Table of outward shift of the neighbours and defect formation energy for zinc vacancies in crystals that contain selenium

The following values of outward shift of the neighbours and defect formation energy were obtained from r2SCAN calculations in VASP 6.6.1 for 9 zinc vacancies in crystals that contain selenium.

```
crystal,crystal structure,defect,mean outward shift of neighbours (Å),defect formation energy (eV)
MgZnSe2,P3m1,"Zn vacancy (site 3 of 3), cell of 35 atoms",0.04,4.10
ZnCdSe2,R3m,"Zn vacancy, cell of 27 atoms",-0.03,3.69
MgZn5Se6,Pmm2,"Zn vacancy (site 1 of 3), cell of 23 atoms",-0.04,3.87
Zn2HgSeS2,P3m1,"Zn vacancy (site 1 of 4), cell of 35 atoms",-0.07,3.48
Zn5HgSe6,Pm,"Zn vacancy (site 1 of 5), cell of 23 atoms",-0.09,3.50
Zn4TeSe3,P-43m,"Zn vacancy, cell of 31 atoms",-0.11,3.17
Zn2SeS,R3m,"Zn vacancy (next to 1 S and 3 Se), cell of 27 atoms",-0.13,3.83
ZnBeSe2,R3m,"Zn vacancy, cell of 27 atoms",-0.14,3.48
Zn5TeSeS3,Imm2,"Zn vacancy (site 2 of 5), cell of 29 atoms",-0.30,2.31
```

The defect formation energy ranges from 2.31 eV for the Zn vacancy in Zn5TeSeS3 to 4.10 eV for the Zn vacancy in MgZnSe2. As a general tendency, the outward shift of the neighbours is larger where the defect formation energy is higher. One exception concerns the Zn vacancy in Zn2SeS and the Zn vacancy in Zn2HgSeS2. The defect formation energy is higher for the Zn vacancy in Zn2SeS (3.83 eV) than for the Zn vacancy in Zn2HgSeS2 (3.48 eV), while the outward shift of the neighbours of the Zn vacancy in Zn2SeS, at −0.13 Å, is smaller than that of the Zn vacancy in Zn2HgSeS2, at −0.07 Å.

All defects considered are neutral. Their energies are given for atoms exchanged with the pure elements.